The maximum shift of a host atom and defect formation energy of point defects in crystals that contain platinum

Below are the maximum shift of a host atom and defect formation energy of 15 point defects in crystals that contain platinum. All values come from calculations with MACE-MPA-0 in MACE 0.3.16.

| crystal | crystal structure | defect | max. shift of a host atom (Å) | defect formation energy (eV) |
|---|---|---|---|---|
| Pt2Si3 | P6_3/mmc | Si vacancy (6-fold site), cell of 39 atoms | 0.069 | -0.1 |
| CoNiPt | P3m1 | Co-on-Pt antisite, cell of 27 atoms | 0.059 | 0.0 |
| Ni2Pd3PtSi3 | Amm2 | Pd vacancy (site 2 of 2), cell of 35 atoms | 0.192 | 1.6 |
| Al4CuPt | P4/mmm | Pt interstitial, cell of 25 atoms | 2.843 | -2.2 |
| Ta8Pt | I4/mmm | H interstitial, cell of 28 atoms | 0.144 | -0.3 |
| PtBi | NiAs type | Pt vacancy, cell of 47 atoms | 0.068 | 0.1 |
| ScInPt | P-62m | In-on-Sc antisite, cell of 27 atoms | 0.066 | 1.6 |
| Fe2Ni2PdPt3 | Cmmm | Fe-on-Ni antisite, cell of 32 atoms | 0.031 | 0.0 |
| YPt2 | cubic Laves | N interstitial, cell of 25 atoms | 0.456 | 1.0 |
| YGa3Pt | I-4m2 | Y-on-Pt antisite, cell of 25 atoms | 0.204 | 2.3 |
| CoPtSi4 | R-3m | Pt interstitial, cell of 25 atoms | 0.189 | 1.9 |
| PtSnTe4 | P2/m | Pt interstitial, cell of 25 atoms | 0.434 | 0.1 |
| NbPt8 | I4/mmm | O interstitial, cell of 28 atoms | 0.309 | 1.3 |
| Al3NiCuPt | P4mm | Al-on-Cu antisite, cell of 24 atoms | 0.356 | 1.2 |
| PtRu2 | Immm | Pt vacancy, cell of 26 atoms | 0.104 | 2.4 |

Of the crystals in the table, the Pt vacancy in PtRu2 has the highest defect formation energy (2.4 eV) and the Pt interstitial in Al4CuPt has the lowest defect formation energy (-2.2 eV). The defect formation energy does not rise or fall with the maximum shift of a host atom in any consistent manner here.

Defect energies here are for neutral defects, with atoms exchanged with the pure elements.